This table holds calculated distance to the site's neighbours, change in volume per atom and maximum gap near the Fermi level for 14 point defects in crystals that contain gallium. The calculations used PBE and were run in the unnamed code.

```
crystal	crystal structure	defect	mean distance to neighbours (Å)	change in volume (%)	max. gap near the Fermi level (eV)
Al5GaN6	Cm	O-doped, cell of 36 atoms	1.9989	1.03	2.90
Mg3AlGaO6	R3m	Cl-doped, cell of 44 atoms	2.2147	4.30	1.90
Ga3InO6	Cm	8.33% Si	1.6703	0.40	1.62
AlGa4P5	Imm2	10% C	2.0360	-4.81	1.56
AlGa5N6	R3	8.33% O	2.0374	1.90	1.55
Al2Ga3InN6	Cm	11.1% Ge	1.9266	0.85	1.55
GaP	zinc blende	Sb-doped, cell of 54 atoms	2.5701	1.41	1.33
AlGa5P6	P3m1	Zn-doped, cell of 48 atoms	2.3716	-0.18	1.24
GaInN2	R-3m	Sc-doped, cell of 28 atoms	2.2829	-0.91	0.81
GaAlAs2	R3m	Be-doped, cell of 28 atoms	2.2928	-2.11	0.77
Ga5As2P3	R3m	Si-doped, cell of 30 atoms	2.3655	0.09	0.74
Sc3GaN4	R-3m	O-doped, cell of 32 atoms	2.2709	-0.04	0.61
GaInHgTe4	I-4	Si-doped, cell of 35 atoms	2.5975	-1.18	0.56
GaCuSeS	Cc	I-doped, +0.75% biaxial strain in the (001) plane, cell of 32 atoms	2.7678	3.35	0.22
```

- For O-doped Al5GaN6 the maximum gap near the Fermi level is 2.90 eV, the largest value here. For I-doped GaCuSeS it is 0.22 eV, the smallest value.
- A larger maximum gap near the Fermi level tends to go with a smaller distance to the site's neighbours. This is a tendency, not a strict rule.
- An exception: Sb-doped GaP has a larger maximum gap near the Fermi level than O-doped Sc3GaN4 (1.33 eV against 0.61 eV), yet its distance to the site's neighbours of 2.5701 Å is larger than the 2.2709 Å of O-doped Sc3GaN4.
- Of the crystals listed, 7 contain aluminium. Their mean maximum gap near the Fermi level is 1.64 eV, against 0.84 eV for the others.